For 9 crystals of two elements I computed the volume per atom and density with PBEsol+D3. The calculations were carried out in VASP 6.6.1, and the table summarizes the results. The mean atomic mass follows from the formula and does not depend on the calculations.

| crystal | volume per atom (Å³) | density (g/cm³) | mean atomic mass (u) |
|---|---|---|---|
| LaRu2 (cubic Laves) | 17.71 | 10.7 | 113.7 |
| ScGa3 (Cu3Au type) | 16.01 | 6.6 | 63.5 |
| YCu (CsCl type) | 19.52 | 6.5 | 76.2 |
| InAs (zinc blende) | 27.69 | 5.7 | 94.9 |
| GeI2 (CdI2 type) | 33.72 | 5.4 | 108.8 |
| TiSi2 (Fddd) | 13.41 | 4.3 | 34.7 |
| GaP (zinc blende) | 19.76 | 4.2 | 50.3 |
| BN (zinc blende) | 5.83 | 3.5 | 12.4 |
| MgB2 (cubic Laves) | 8.51 | 3.0 | 15.3 |

At 33.72 Å³, the volume per atom of GeI2 is the largest in the table. The smallest volume per atom, 5.83 Å³, belongs to BN. As a rule, though not without exception, a crystal with a larger volume per atom also has a higher mean atomic mass here. This does not hold for InAs and LaRu2. Although InAs has the larger volume per atom (27.69 Å³ against 17.71 Å³), its mean atomic mass (94.9 u) is lower than that of LaRu2 (113.7 u).